Formation energy and volume per atom of crystals that contain silicon

Below you find the formation energy and volume per atom of 12 crystals that contain silicon. None of these values were measured. They were calculated with optB88-vdW in SIESTA 5.4.2. The mean atomic mass is not a calculated result. It follows directly from the chemical formula.

| crystal | structure | formation energy (eV/atom) | mean atomic mass (u) | volume per atom (Å³) |
|---|---|---|---|---|
| ScSiO | R-3m | -2.30 | 29.7 | 14.9 |
| SiC | zinc blende | -0.28 | 20.0 | 10.7 |
| Ca2SiGeN4 | I-4 | -1.28 | 29.6 | 12.8 |
| NiPdPtSi6 | Imm2 | -0.19 | 58.7 | 15.9 |
| NiPdSi2 | Pmn2_1 | -0.38 | 55.3 | 14.0 |
| CoNi3Pt2Si6 | P4mm | -0.38 | 66.1 | 13.0 |
| Mg2SiGeN4 | I-4 | -1.14 | 25.7 | 11.5 |
| GeSiC2 | R3m | 0.08 | 31.2 | 11.6 |
| ZrIrSi | Pnma | -1.09 | 103.8 | 16.4 |
| NaLiSi4N6 | Cm | -1.35 | 18.9 | 10.5 |
| Si5Sn7 | C2 | 0.13 | 80.9 | 29.7 |
| Hf2SiGeO8 | I-4m2 | -3.14 | 48.8 | 11.5 |

The volume per atom is largest for Si5Sn7. Its value is 29.7 Å³. The volume per atom is smallest for NaLiSi4N6. Its value is 10.5 Å³. Now compare the volume per atom with the mean atomic mass. Crystals with a larger volume per atom mostly have a higher mean atomic mass as well. This is a tendency, not a strict rule. Here is one exception. The volume per atom of Ca2SiGeN4 is 12.8 Å³, and that of Hf2SiGeO8 is 11.5 Å³. So Ca2SiGeN4 has the larger volume per atom. But the mean atomic mass of Ca2SiGeN4 is lower: 29.6 u, compared with 48.8 u for Hf2SiGeO8. Look at Ca2SiGeN4 and CoNi3Pt2Si6. They nearly share the same volume per atom: 12.8 Å³ against 13.0 Å³. But the mean atomic mass of Ca2SiGeN4 is 29.6 u, while that of CoNi3Pt2Si6 is 66.1 u.